### Calculated density and mean nearest-neighbour distance of crystals of two elements

For 16 crystals of two elements, we calculated the density and mean nearest-neighbour distance using MACE-MPA-0 as implemented in MACE, and the results are collected here. The mean atomic mass is not a calculated result but follows directly from the formula.

| crystal | structure | density (g/cm³) | mean atomic mass (u) | mean nearest-neighbour distance (Å) |
|---|---|---|---|---|
| AgPt | Pm | 15.239 | 151.5 | 2.813 |
| Li3Cd | Cu3Au type | 3.005 | 33.3 | 2.964 |
| KSb2 | cubic Laves | 4.841 | 94.2 | 3.435 |
| TiTe | WC type | 6.921 | 87.7 | 2.794 |
| Si11C | Pm | 2.376 | 26.7 | 2.223 |
| Co2B | I4/mcm | 8.256 | 42.9 | 2.121 |
| GeSn | R3m | 5.439 | 95.7 | 2.613 |
| SiSe2 | P3_221 | 3.910 | 62.0 | 2.315 |
| HgPd | P4/mmm | 14.133 | 153.5 | 2.886 |
| TiRh | P4/mmm | 8.389 | 75.4 | 2.704 |
| Fe3Co2 | R-3m | 8.085 | 57.1 | 2.525 |
| TaO2 | Pa-3 | 10.701 | 71.0 | 2.082 |
| Ti2Mo3 | C2/m | 8.039 | 76.7 | 2.695 |
| EuSi2 | P4_132 | 5.247 | 69.4 | 2.628 |
| AuPd | R-3m | 15.118 | 151.7 | 2.865 |
| CuAu | Amm2 | 13.440 | 130.3 | 2.651 |

The density is highest for AgPt (15.239 g/cm³) and lowest for Si11C (2.376 g/cm³). Crystals with a higher mean atomic mass tend to have a higher density as well. For KSb2 and Co2B the pattern is reversed: KSb2 leads in mean atomic mass (94.2 u against 42.9 u), yet its density is lower (4.841 g/cm³ against 8.256 g/cm³). The lower density of KSb2 compared with Co2B follows from its volume per atom of 32.31 Å³ against 8.63 Å³, which outweighs its heavier atoms. Likewise, GeSn combines a higher mean atomic mass than TaO2 (95.7 u compared with 71.0 u) with a density that is lower (5.439 g/cm³ compared with 10.701 g/cm³). What makes GeSn less dense than TaO2, even with heavier atoms, is the volume per atom, 29.21 Å³ compared with 11.01 Å³. The 3 crystals that contain silicon have a mean density of 3.844 g/cm³, compared with 9.354 g/cm³ for the rest.